The table lists the effective electron mass and band gap of 7 crystals of two elements, as calculated with r2SCAN+D4 in VASP 6.6.1. Structural relaxation was carried out in advance with r2SCAN+D3(BJ). Unlike the other values, the mean atomic mass follows from the chemical formula.

```
crystal          electron mass (mₑ)  band gap (eV)  mean atomic mass (u)
CdI2 (P6_3mc)                 0.469          2.649                 122.1
Sb2O3 (Fd-3m)                 0.563          3.399                  58.3
MgI2 (P4_2/nmc)               0.296          3.964                  92.7
CdI2 (P4_2/nmc)               0.264          2.618                 122.1
HgI2 (P4_2/nmc)               0.212          1.485                 151.5
ZnI2 (P4_2/nmc)               0.259          2.897                 106.4
CdCl2 (R-3m)                  0.383          4.151                  61.1
```

The mean atomic mass is mostly lower where the band gap is larger. This tendency is not followed by MgI2 and Sb2O3. Although MgI2 has the larger band gap (3.964 eV against 3.399 eV), its mean atomic mass is higher (92.7 u against 58.3 u). In the series ZnI2 2.897 eV, CdI2 (P4_2/nmc) 2.618 eV, HgI2 1.485 eV, a single element is replaced by the next one down its group, and the band gap falls at each step.